# Crystals that contain cadmium and their band gaps

Calculations with VASP at the HSE06 level furnish the band gaps of the 11 crystals that contain cadmium collected in the following table. All structures had been relaxed beforehand at the r2SCAN level. Unlike the other columns, the mean atomic mass is fixed by the formula alone and was not calculated.

\begin{tabular}{lrrr}
\hline
crystal & structure & mean atomic mass (u) & band gap (eV) \\
\hline
Rb5Cd2As3 & I4/mmm & 87.69 & 0.0 \\
CdPb4Te5 & I4/m & 157.92 & 0.5 \\
Cd2SiSnAs4 & I-4 & 83.91 & 0.9 \\
Cd5Te4S & R3m & 110.45 & 1.1 \\
MgCd5Te4Se2 & P3m1 & 104.56 & 1.3 \\
Cd2TeS & P-4m2 & 96.12 & 1.4 \\
ZnCdO2 & R3m & 52.45 & 1.4 \\
MgCdGe2O4 & P4mm & 43.25 & 1.4 \\
Cd4TeS3 & P-43m & 84.18 & 1.6 \\
Zn3CdS4 & Pmm2 & 54.60 & 2.9 \\
Cd2SiGeO6 & R3 & 42.15 & 3.8 \\
\hline
\end{tabular}

The extremes of band gap are found in Cd2SiGeO6 (3.8 eV) and Rb5Cd2As3 (0.0 eV). On the whole, crystals with a larger band gap have a lower mean atomic mass, though the tendency is not without exceptions. Compare Cd5Te4S with Rb5Cd2As3: the band gap is larger for Cd5Te4S (1.1 eV, against 0.0 eV), whereas the mean atomic mass is higher (110.45 u, against 87.69 u).